### The maximum zone-centre phonon frequency without LO shift and shear modulus of crystals that contain iridium

The following table summarises calculated maximum zone-centre phonon frequency without LO shift and shear modulus for 8 crystals that contain iridium, obtained with PET-OMat-S in UPET.

```
crystal     structure  max. phonon at Γ, no LO shift (cm⁻¹)  shear modulus (GPa)
TaIrO4         P2_1/c                                796.89                98.83
AlAuIr3B7          Pm                                724.77                35.31
AlCoNiIr        F-43m                                324.29                54.20
TaVIr            Pnma                                307.85                58.59
GdMgIr4         F-43m                                233.00                45.37
PdIrGe2          P2_1                                204.29                36.79
TaNbIrRu5        Pmm2                                192.39               126.79
Ta4Fe2IrOs       R-3m                                170.94                53.45
```

The shear modulus and the maximum zone-centre phonon frequency without LO shift do not appear to be related in any consistent way for these crystals. The two ends of the range in shear modulus are marked by TaNbIrRu5, with 126.79 GPa, and by AlAuIr3B7, with 35.31 GPa. For the 4 crystals that contain tantalum, the shear modulus averages 84.42 GPa. The remaining entries average 42.92 GPa.